### Data on crystals of space group C2/m: density, formation energy and mean nearest-neighbour distance

The density, formation energy and mean nearest-neighbour distance of the 19 crystals of space group C2/m in the following table are calculated values, obtained with PBE+D3(BJ) as implemented in VASP. The mean atomic mass listed in the table is not a result of the calculations but follows directly from the chemical formula.

```
crystal       density (g/cm³)  formation energy (eV/atom)  mean atomic mass (u)  mean nearest-neighbour distance (Å)
Mg2BrCl3                  2.8                     −1.9271                    39                                2.530
Nb5S8                     5.3                     −1.2599                    55                                2.450
TaMoS4                    6.2                     −1.0768                    68                                2.421
ZrSnS4                    4.2                     −1.0252                    56                                2.558
Ta2Se3S2                  7.2                     −0.7080                    95                                2.465
HfSn2Se6                  6.5                     −0.6483                    99                                2.699
Ti2Sn3Se10                5.8                     −0.6088                    83                                2.617
TaSnSe4                   7.3                     −0.5609                   103                                2.638
HfPt3Se8                  8.9                     −0.5352                   116                                2.539
TiPtTe4                   8.2                     −0.4263                   126                                2.726
PtRhTe4                   9.4                     −0.4224                   135                                2.651
PtWS4                     7.7                     −0.3994                    85                                2.404
Mg6SbAsP2                 2.9                     −0.3967                    40                                2.589
PtSn3Se8                  6.8                     −0.3728                    99                                2.646
SnTeSe                    6.5                     −0.2370                   108                                2.814
Bi2Sb4Te6Se3              6.9                     −0.2283                   127                                2.993
Sb6Te8S                   6.5                     −0.1430                   119                                2.986
As2Te2Se                  6.3                      0.0039                    97                                2.622
CdAsTe3                   6.1                      0.0133                   114                                2.652
```

The mean nearest-neighbour distance and the mean atomic mass tend to rise together: where the mean nearest-neighbour distance is larger, the mean atomic mass is mostly higher too. Mg6SbAsP2 and PtWS4 go against this: Mg6SbAsP2 has the larger mean nearest-neighbour distance of the two (2.589 Å against 2.404 Å), yet its mean atomic mass is lower (40 u against 85 u). ZrSnS4 and HfPt3Se8 nearly match in mean nearest-neighbour distance, at 2.558 Å and 2.539 Å, but not in mean atomic mass, where they give 56 u and 116 u. At one end of the range stands Bi2Sb4Te6Se3, whose mean nearest-neighbour distance of 2.993 Å is the largest in the table, and at the other end PtWS4, with 2.404 Å.